**The lattice parameter a and maximum zone-centre phonon frequency without LO shift of crystals of space group Pmm2**

The table lists the lattice parameter a and maximum zone-centre phonon frequency without LO shift of 13 crystals of space group Pmm2. All values were calculated with PET-OMAD-S+D3(BJ) in UPET 0.3.1.

| crystal | a (Å) | max. phonon at Γ, no LO shift (cm⁻¹) |
|---|---|---|
| SrPbPI | 4.21 | 283 |
| GaB3P2N2 | 3.04 | 1455 |
| MgZn5Te6 | 4.27 | 285 |
| Mg4TeSe2S | 4.21 | 340 |
| WMo3S8 | 3.11 | 469 |
| Cd4TeSe2S | 4.29 | 265 |
| MgZn5S6 | 3.78 | 387 |
| TiWO5 | 3.73 | 951 |
| MgZn5Se6 | 3.97 | 316 |
| SrPbAsI | 4.28 | 188 |
| W2SeS3 | 3.15 | 429 |
| Zn4Te3Se | 4.17 | 220 |
| TaNb2VN4 | 2.87 | 663 |

GaB3P2N2 has the highest maximum zone-centre phonon frequency without LO shift in the table, at 1455 cm⁻¹. SrPbAsI has the lowest, at 188 cm⁻¹. The maximum zone-centre phonon frequency without LO shift tends to fall as the lattice parameter a rises. It is mostly lower where the lattice parameter a is larger. MgZn5Te6 and Zn4Te3Se break the tendency. With 4.27 Å, the lattice parameter a of MgZn5Te6 is larger than the 4.17 Å of Zn4Te3Se. Its maximum zone-centre phonon frequency without LO shift, 285 cm⁻¹, is higher than the 220 cm⁻¹ of Zn4Te3Se. In the series MgZn5S6 387 cm⁻¹, MgZn5Se6 316 cm⁻¹, MgZn5Te6 285 cm⁻¹, one element changes, going down a group. The maximum zone-centre phonon frequency without LO shift falls at each step. MgZn5S6 and TiWO5 have nearly the same lattice parameter a, 3.78 Å and 3.73 Å. Their maximum zone-centre phonon frequency without LO shift differs clearly, 387 cm⁻¹ against 951 cm⁻¹.